This table lists the maximum gap near the Fermi level and maximum atomic spin moment of 9 point defects in crystals that contain zinc. All values were calculated with PBE+D3 in SIESTA 5.4.2. We did not relax the structures with the same method. That step was done with PBE.

| crystal | crystal structure | defect | max. gap near the Fermi level (eV) | max. spin moment of an atom (μB) |
|---|---|---|---|---|
| Zn2SiO4 | I-42d | Ag-doped, cell of 28 atoms | 2.0 | 0.38 |
| MgZnO2 | R-3m | Mg vacancy, cell of 27 atoms | 2.6 | 0.19 |
| Mg5ZnO6 | C2/m | 8.33% N | 2.6 | 0.55 |
| ZnGa2S4 | I-4 | Pb-doped, cell of 35 atoms | 1.3 | 0.18 |
| ZnAl6SnN8 | Pm | O-doped, cell of 32 atoms | 1.1 | 0.29 |
| Mg2Zn3O5 | R3m | Mg vacancy (site 1 of 2), cell of 29 atoms | 1.4 | 0.43 |
| LiZnN | half-Heusler | N interstitial, cell of 49 atoms | 0.4 | 0.43 |
| Mg4ZnO5 | R-3m | N-doped, cell of 40 atoms | 2.5 | 0.55 |
| Zn3Ga2O6 | R3m | 5.56% N | 0.9 | 0.52 |

Sort the crystals by the maximum gap near the Fermi level, and the maximum atomic spin moment shows no clear pattern. The mean maximum atomic spin moment is 0.44 μB for the 6 crystals that contain oxygen. It is 0.30 μB for all the others.